Table of maximum atomic spin moment and gap between filled and empty levels: point defects in crystals that contain oxygen

The table below lists the maximum atomic spin moment and gap between filled and empty levels of 7 point defects in crystals that contain oxygen, as calculated with PBEsol in GPAW. All structures had first been relaxed with r2SCAN, and the calculations were then done on them.

```
crystal,crystal structure,defect,max. spin moment of an atom (μB),gap between filled and empty levels (eV)
SiO2,I-42d,"H-doped, cell of 24 atoms",0.193,0.87
CoH4Cl2O2,C2/m,12.5% Te,2.472,0.04
Fe3PO7,R3m,"O vacancy (3-fold site), cell of 32 atoms",3.908,0.00
GeSn3O8,Immm,"P-doped, cell of 24 atoms",0.307,0.04
CaZn3O4,Amm2,25% N,0.287,0.00
BeO,P4_2/mnm,"Ga-doped, cell of 32 atoms",0.250,0.00
AlCuO2,R-3m,"Au-doped, cell of 28 atoms",0.759,0.39
```

Knowing the maximum atomic spin moment of a crystal in this table tells us little about its gap between filled and empty levels. Of all the crystals listed, the O vacancy in Fe3PO7 has the largest maximum atomic spin moment (3.908 μB) and H-doped SiO2 the smallest (0.193 μB).